The table lists 7 sheets that contain chlorine together with their electron affinity, ionisation energy and band gap, as calculated with PBEsol in SIESTA.

```
crystal   electron affinity (eV)  ionisation energy (eV)  band gap (eV)
FeCl3                       6.60                   6.892          0.294
NiCl2                       5.44                   6.423          0.985
CrCl3                       4.65                   6.400          1.753
CaCdCl4                     3.82                   8.119          4.303
CaZnCl4                     3.59                   8.038          4.451
Zn2Br3Cl                    3.23                   6.970          3.739
AlClO                       1.60                   7.567          5.966
```

On the whole, the ionisation energy follows the band gap upward, although some crystals may not fit the trend. CrCl3 and FeCl3 go against this. The band gap of CrCl3 is larger (1.753 eV versus 0.294 eV), but its ionisation energy, 6.400 eV, is lower than the 6.892 eV of FeCl3.